**Calculated distance to the site's neighbours and change in volume per atom for point defects in crystals that contain palladium**

For 7 point defects in crystals that contain palladium I calculated the distance to the site's neighbours and change in volume per atom with PBEsol, using Quantum ESPRESSO 7.5, and collected the results below.

```
crystal	crystal structure	defect	mean distance to neighbours (Å)	change in volume (%)
Na2PdC2	P-3m1	Ir-doped, cell of 30 atoms	1.95	0.832
LaPd2Sb2	P4/nmm	12.5% Li	2.68	0.214
Co5Pd	P4/mmm	5% Cu	2.50	0.364
Co2PdPtSi2	P-4m2	25% Cu	2.36	1.514
Sr2PdO3	Immm	F-doped, cell of 30 atoms	2.24	0.975
PdSeS	P2_12_12_1	12.5% N	2.03	-6.815
TlPd3	I4/mmm	25% Pb	2.84	0.438
```

Change in volume per atom and distance to the site's neighbours don't follow each other in any obvious way here. The change in volume per atom runs from -6.815 % for PdSeS with 12.5% N up to 1.514 % for Co2PdPtSi2 with 25% Cu.